Worked example: minimum direct gap and effective electron mass of crystals of space group Cm that contain bromine

Consider the following 6 crystals of space group Cm that contain bromine. Their minimum direct gap and effective electron mass were calculated using VASP 6.6.1 at the r2SCAN level, and the results are given in the table.

| crystal | minimum direct gap (eV) | electron mass (mₑ) |
|---|---|---|
| BaMgBr2F2 | 4.684 | 0.91 |
| Ca4IBr7 | 4.509 | 0.77 |
| Mg4IBr7 | 3.667 | 0.31 |
| Sr4IBr7 | 4.671 | 0.36 |
| Cd2Bi2S4IBr | 2.129 | 0.35 |
| CsGeBr2Cl | 1.622 | 0.25 |

As a general tendency, where the effective electron mass is larger, the minimum direct gap is larger too. Compare Ca4IBr7 with Sr4IBr7. The effective electron mass of Ca4IBr7 is larger (0.77 mₑ against 0.36 mₑ), while its minimum direct gap is smaller (4.509 eV against 4.671 eV). In Mg4IBr7 0.31 mₑ, Ca4IBr7 0.77 mₑ, Sr4IBr7 0.36 mₑ the effective electron mass does not move in one direction all the way down the group. No crystal in the table exceeds the effective electron mass of BaMgBr2F2, which is 0.91 mₑ, and none falls below that of CsGeBr2Cl, which is 0.25 mₑ.